**Computed effective electron mass, mean nearest-neighbour distance and minimum direct gap for crystals that contain magnesium**

The table below lists the effective electron mass, mean nearest-neighbour distance and minimum direct gap of 9 crystals that contain magnesium, all calculated with LDA in CP2K.

| crystal | structure | electron mass (mₑ) | mean nearest-neighbour distance (Å) | minimum direct gap (eV) |
|---|---|---|---|---|
| MgTiO3 | Cm | 3.026 | 1.9269 | 2.63 |
| La2MgTiO6 | P2_1/c | 2.084 | 2.0384 | 3.37 |
| MgPbSeS | Pmm2 | 0.401 | 2.5773 | 1.40 |
| MgTe2 | Pa-3 | 0.393 | 2.8271 | 0.92 |
| Mg6ZnCdSe8 | C2/m | 0.224 | 2.6877 | 0.44 |
| Mg7HgSe2S6 | Cm | 0.202 | 2.4608 | 1.75 |
| Mg3Se2S | Imm2 | 0.191 | 2.4853 | 2.45 |
| MgAlGaSe4 | I-4 | 0.184 | 2.4170 | 2.13 |
| MgZnCd2Te4 | Cm | 0.087 | 2.7011 | 1.08 |

- Of all the crystals here, MgTe2 has the largest mean nearest-neighbour distance, at 2.8271 Å, and MgTiO3 the smallest mean nearest-neighbour distance, at 1.9269 Å.
- Where the minimum direct gap is larger, the mean nearest-neighbour distance is usually smaller.
- One pair that breaks the pattern is La2MgTiO6 and MgTiO3. Although La2MgTiO6 has a larger minimum direct gap (3.37 eV, compared with 2.63 eV for MgTiO3), its mean nearest-neighbour distance is larger (2.0384 Å, compared with 1.9269 Å).